Computed minimum direct gaps for crystals that contain sodium

I ran vdW-DF-cx calculations in SIESTA 5.4.2 for 7 crystals that contain sodium, and the table below gives the minimum direct gaps that came out of them. The geometries come from an earlier relaxation with PBE, not from these calculations. I included the mean atomic mass, though it comes from the formula alone and not from the calculations.

| crystal | minimum direct gap (eV) | mean atomic mass (u) |
|---|---|---|
| NaAlO2 (Fd-3m) | 1.5 | 20.5 |
| NaCoO2 (P-3m1) | 0.8 | 28.5 |
| NaCoO2 (P6_3/mmc) | 0.8 | 28.5 |
| NaCoO2 (R-3m) | 0.8 | 28.5 |
| KNa2S3 (Amm2) | 1.6 | 30.2 |
| Na2HgO2 (I4/mmm) | 1.9 | 55.7 |
| Na2Te (Pnma) | 1.7 | 57.9 |

If you separate out the 3 crystals that contain cobalt, their mean minimum direct gap is 0.8 eV, against 1.7 eV for the remaining ones. The mean atomic mass and the minimum direct gap broadly go together here, so that a higher mean atomic mass usually comes with a larger minimum direct gap. Not every pair fits, though. NaCoO2 (P-3m1) has a mean atomic mass of 28.5 u and NaAlO2 one of 20.5 u, so NaCoO2 (P-3m1) is the one with the higher mean atomic mass, and still its minimum direct gap of 0.8 eV is smaller than the 1.5 eV of NaAlO2.